Calculated lattice parameters a for 15 crystals of space group P3m1 follow. Method: PBE+D3(BJ), program: GPAW. Atomic masses were taken from the formulas. They are not calculation output.

```
crystal,a (Å),mean atomic mass (u)
Bi3Sb3Te4Se2,4.285,138.4
GaHgSeS,4.101,95.3
Ga3AlAs4,4.015,67.0
Na2Ga2TeSe3,3.966,68.7
PtTeS,3.834,118.2
Pd3TeSe5,3.810,93.5
Zr2Te2SeS,3.770,91.4
Li4Ga4Se7S,3.743,55.7
Pt2SeS3,3.629,94.2
Hf2VSe3S3,3.556,82.3
TaMoTeSe3,3.398,106.9
NbW2MoSe8,3.311,99.0
Re2TeSe3,3.305,122.8
TiMoSe2S2,3.280,61.0
ZrW2S6,3.269,72.4
```

Lattice parameter a is largest for Bi3Sb3Te4Se2, at 4.285 Å, and smallest for ZrW2S6, at 3.269 Å. Within these crystals, mean atomic mass says little about lattice parameter a. Mean lattice parameter a: 3.330 Å for the 3 crystals that contain molybdenum, 3.774 Å for the rest.